This table collects calculated elastic constant C33, elastic constant C13, longitudinal speed of sound and Poisson's ratio for 12 crystals of 5 elements, obtained with rigid-ion Morse as implemented in LAMMPS 22 Jul 2025.

| crystal | C33 (GPa) | C13 (GPa) | longitudinal speed of sound (km/s) | Poisson's ratio |
|---|---|---|---|---|
| BaSr2TiSn2O9 (P-3m1) | 295.44 | 89.78 | 6.69 | 0.260 |
| Mg4SiGeSn2O12 (R3) | 344.94 | 131.84 | 8.15 | 0.291 |
| Mg2Zn2GeSn3O12 (R3) | 244.62 | 83.27 | 6.39 | 0.312 |
| ZrTiCoNiO6 (R3) | 227.96 | 81.68 | 6.84 | 0.308 |
| BaSr2ZrTi2O9 (P-3m1) | 304.00 | 99.36 | 7.28 | 0.272 |
| Mg2Zn2Ge3SnO12 (R3) | 284.49 | 86.52 | 7.01 | 0.305 |
| BaSrZrSnO6 (P4/mmm) | 326.33 | 85.11 | 6.92 | 0.256 |
| MgTiZnSnO6 (R3) | 238.76 | 76.75 | 6.75 | 0.306 |
| Ba2SrZrTi2O9 (P-3m1) | 318.08 | 94.00 | 7.03 | 0.273 |
| MgZn3Si2Sn2O12 (R3) | 248.18 | 66.45 | 6.55 | 0.311 |
| ZrSiGeSnO8 (I-4m2) | 379.81 | 128.48 | 7.73 | 0.355 |
| Mg3ZnSi2Sn2O12 (R3) | 246.63 | 70.75 | 7.08 | 0.306 |

Of all entries, Mg4SiGeSn2O12 has the highest elastic constant C13 (131.84 GPa) and MgZn3Si2Sn2O12 the lowest (66.45 GPa). There is a tendency for the elastic constant C13 to be higher where the elastic constant C33 is higher. Compared with ZrTiCoNiO6, MgZn3Si2Sn2O12 has the higher elastic constant C33 (248.18 GPa against 227.96 GPa), but its elastic constant C13, 66.45 GPa, is lower than the 81.68 GPa of ZrTiCoNiO6. The 5 crystals that contain zinc have a mean elastic constant C13 of 76.75 GPa, while the others average 101.46 GPa.